Table of effective electron mass, mean nearest-neighbour distance and band gap for crystals of space group C2 that contain oxygen

Calculations with PBE in VASP gave effective electron mass, mean nearest-neighbour distance and band gap for 9 crystals of space group C2 that contain oxygen, as tabulated below. The mean atomic mass column is derived from the formula and was not calculated.

| crystal | electron mass (mₑ) | mean nearest-neighbour distance (Å) | band gap (eV) | mean atomic mass (u) |
|---|---|---|---|---|
| Li6TaNbO16 | 0.935 | 1.697 | 2.33 | 23.81 |
| LaScTa2O8 | 1.465 | 1.985 | 3.60 | 56.15 |
| Zr2GeO6 | 0.695 | 1.849 | 4.48 | 39.01 |
| LuInSi2O7 | 0.448 | 1.743 | 3.34 | 41.63 |
| ZnCdP2O7 | 0.414 | 1.657 | 3.22 | 31.98 |
| ZrSiGe2O8 | 0.682 | 1.722 | 4.33 | 32.71 |
| Ba2Zn3PbO6 | 0.651 | 2.118 | 2.45 | 64.50 |
| RbLiBi2O4 | 0.652 | 2.176 | 2.25 | 71.80 |
| Al3AsP2O12 | 0.853 | 1.620 | 4.42 | 22.77 |

Values of mean nearest-neighbour distance range from 1.620 Å for Al3AsP2O12 to 2.176 Å for RbLiBi2O4. Mean nearest-neighbour distance and mean atomic mass tend to rise together: where mean nearest-neighbour distance is larger, mean atomic mass is usually higher. An exception: Li6TaNbO16 has a mean nearest-neighbour distance of 1.697 Å against 1.657 Å for ZnCdP2O7, so the larger value, but a mean atomic mass of 23.81 u against 31.98 u, which is lower.

Measured band gaps are usually larger than those calculated with PBE.